We look at 8 crystals of space group P4/nmm that contain antimony. Their density of states near the Fermi level, lattice parameter a and density were calculated with PBEsol. The code was GPAW.

```
crystal,DOS within 0.2 eV of the Fermi level (states/eV per atom),a (Å),density (g/cm³)
LiAuSb,0.47,4.639,8.209
CsHfSb,1.06,4.539,5.546
AgAuSb,0.33,4.362,11.417
LiZnSb,0.07,4.236,5.345
CsFeSb,1.18,4.154,4.743
CsVSb,1.12,4.050,4.703
ZnInSb,0.36,3.964,7.023
Cu2Sb,0.29,3.960,8.707
```

There is no clear link between lattice parameter a and density of states near the Fermi level in these data. LiAuSb has the largest lattice parameter a, at 4.639 Å. Cu2Sb has the smallest, at 3.960 Å.